# A look at mean nearest-neighbour distance, surface energy and maximum atomic spin moment in films that contain europium

For 8 films that contain europium, the mean nearest-neighbour distance, surface energy and maximum atomic spin moment listed here come from calculations with PBEsol, carried out in the unnamed plane-wave code.

```
crystal           crystal structure    film  mean nearest-neighbour distance (Å)  surface energy (J/m²)  max. spin moment of an atom (μB)
EuIn2Bi2(10-10)               P-3m1   4.6 Å                                3.049                    0.6                             6.832
EuMnCoAs2(100)                I-4m2   5.9 Å                                2.436                    1.5                             6.799
EuCd2As2(0001)                P-3m1  14.2 Å                                2.735                    0.5                             6.769
EuAl2GaAs(11-20)               P3m1   4.2 Å                                2.616                    0.8                             6.761
EuZn2P2(11-20)                P-3m1   4.0 Å                                2.449                    0.9                             6.745
EuB6(110)                     Pm-3m  11.7 Å                                1.846                    3.2                             6.638
EuFe2As2(101)                I4/mmm  11.0 Å                                2.415                    1.5                             6.634
EuO(110)                  rock salt   8.8 Å                                2.379                    1.2                             6.591
```

EuO(110) has the smallest maximum atomic spin moment in the table (6.591 μB), and EuIn2Bi2(10-10) the largest (6.832 μB). As a rule, crystals with a larger mean nearest-neighbour distance here also have a larger maximum atomic spin moment, though the pattern is not without exceptions. EuAl2GaAs(11-20) and EuMnCoAs2(100) go against the tendency: EuAl2GaAs(11-20) has the larger mean nearest-neighbour distance of the two (2.616 Å against 2.436 Å), while its maximum atomic spin moment is smaller (6.761 μB against 6.799 μB).